### Point defects in crystals that contain silicon: gap between filled and empty levels, defect formation energy and maximum shift of a host atom

The table below lists the gap between filled and empty levels, defect formation energy and maximum shift of a host atom of 7 point defects in crystals that contain silicon. All values were calculated with rev-vdW-DF2 in VASP 6.6.1.

| crystal | crystal structure | defect | gap between filled and empty levels (eV) | defect formation energy (eV) | max. shift of a host atom (Å) |
|---|---|---|---|---|---|
| SiGeO4 | P-4m2 | Si vacancy, cell of 23 atoms | 0.0 | 13.843 | 0.3 |
| GeSiC2 | R3m | Si vacancy, cell of 27 atoms | 0.1 | 3.801 | 0.3 |
| CrSiTe3 | R-3 | C interstitial, cell of 31 atoms | 0.2 | 2.547 | 0.6 |
| SiC | P-6m2 | Si-on-C antisite (site 1 of 2), cell of 36 atoms | 1.1 | 2.492 | 0.8 |
| SiSe2 | Ibam | Se interstitial, +1.5% biaxial strain in the (100) plane, cell of 37 atoms | 1.4 | 0.664 | 0.9 |
| SiS2 | Ibam | S-on-Si antisite, cell of 36 atoms | 1.9 | 1.563 | 0.7 |
| SiO2 | I4/mcm | Si interstitial, cell of 25 atoms | 2.1 | 3.811 | 0.8 |

In this table, a larger maximum shift of a host atom mostly comes with a larger gap between filled and empty levels. We should read this as a tendency, since not every pair of crystals follows it. One exception is given by the Si-on-C antisite in SiC and the S-on-Si antisite in SiS2, with values of maximum shift of a host atom of 0.8 Å and 0.7 Å and values of gap between filled and empty levels of 1.1 eV and 1.9 eV. Here the crystal with the larger maximum shift of a host atom, the Si-on-C antisite in SiC, has the smaller gap between filled and empty levels.

Each defect is neutral, and its energy is counted for atoms exchanged with the pure elements.